## Calculated formation energy, volume per atom and density of states near the Fermi level of crystals that contain titanium

Here 12 crystals that contain titanium are set side by side by their formation energy, volume per atom and density of states near the Fermi level. Every value was computed with PBE using SIESTA.

<table>
<tr><th>crystal</th><th>formation energy (eV/atom)</th><th>volume per atom (Å³)</th><th>DOS within 0.2 eV of the Fermi level (states/eV per atom)</th></tr>
<tr><td>TiPtSi2 (Pmmm)</td><td>−0.5831</td><td>14.5</td><td>0.562</td></tr>
<tr><td>TiWMoC2 (R3m)</td><td>−0.2685</td><td>11.8</td><td>0.677</td></tr>
<tr><td>Ti3VSi2Ge2 (Pm)</td><td>−0.5583</td><td>15.3</td><td>0.541</td></tr>
<tr><td>ZrTi2VSi4 (Pmmm)</td><td>−0.4508</td><td>15.2</td><td>0.673</td></tr>
<tr><td>TiTaVSi6 (P2)</td><td>−0.5247</td><td>13.9</td><td>0.299</td></tr>
<tr><td>TiMoSi2 (Pmm2)</td><td>−0.4034</td><td>14.8</td><td>0.470</td></tr>
<tr><td>TiSiGe (C2/c)</td><td>−0.4545</td><td>15.3</td><td>0.366</td></tr>
<tr><td>TiW2 (Fmmm)</td><td>−0.0242</td><td>16.3</td><td>1.007</td></tr>
<tr><td>Hf2Ti2CN3 (Cm)</td><td>−1.7013</td><td>11.0</td><td>0.364</td></tr>
<tr><td>HfTiNbN3 (I4mm)</td><td>−1.6883</td><td>10.9</td><td>0.356</td></tr>
<tr><td>TiNbMoN3 (Imm2)</td><td>−1.2050</td><td>10.3</td><td>0.506</td></tr>
<tr><td>Ba2TiNbO6 (Fm-3m)</td><td>−3.1205</td><td>13.6</td><td>0.216</td></tr>
</table>

There is a general trend linking the two properties. Crystals whose formation energy is higher mostly have a density of states near the Fermi level that is higher too. Not every crystal follows suit. Although TiTaVSi6 exceeds TiNbMoN3 in formation energy, with −0.5247 eV/atom against −1.2050 eV/atom, its density of states near the Fermi level of 0.299 states/eV per atom is lower than that of TiNbMoN3, which is 0.506 states/eV per atom. A mean formation energy of −2.0046 eV/atom for the 3 crystals that contain niobium stands against −0.5521 eV/atom for all the others.